# Crystals of the CsCl type: elastic constant C12, lattice parameter a and elastic constant C11

Below are calculated elastic constant C12, lattice parameter a and elastic constant C11 for 11 crystals of the CsCl type. The values come from MACE-MPA-0 calculations run in MACE.

```
crystal,C12 (GPa),a (Å),C11 (GPa)
TiFe,92.0,2.96,341.0
BeNi,126.4,2.62,252.1
ZnRe,223.8,3.05,159.3
HfCu,104.0,3.23,153.8
ScAl,66.5,3.39,122.4
ScAg,57.5,3.45,100.1
LiPd,50.0,3.00,84.4
CdAg,67.8,3.38,63.7
CaIn,22.6,3.87,47.4
LiAg,36.4,3.18,45.9
AgSn,51.3,3.58,43.3
```

TiFe marks the upper end of the elastic constant C11 range with 341.0 GPa, and AgSn the lower end with 43.3 GPa. Across the table, elastic constant C12 and elastic constant C11 largely rise together. ZnRe and TiFe do not follow this: ZnRe has the higher elastic constant C12 (223.8 GPa against 92.0 GPa), but its elastic constant C11 is lower (159.3 GPa against 341.0 GPa). Likewise, CdAg has a higher elastic constant C12 than ScAg (67.8 GPa vs. 57.5 GPa) but the lower elastic constant C11 of the two (63.7 GPa vs. 100.1 GPa). Crystals that contain silver, 4 in total, average 63.2 GPa in elastic constant C11. The remaining crystals average 165.8 GPa.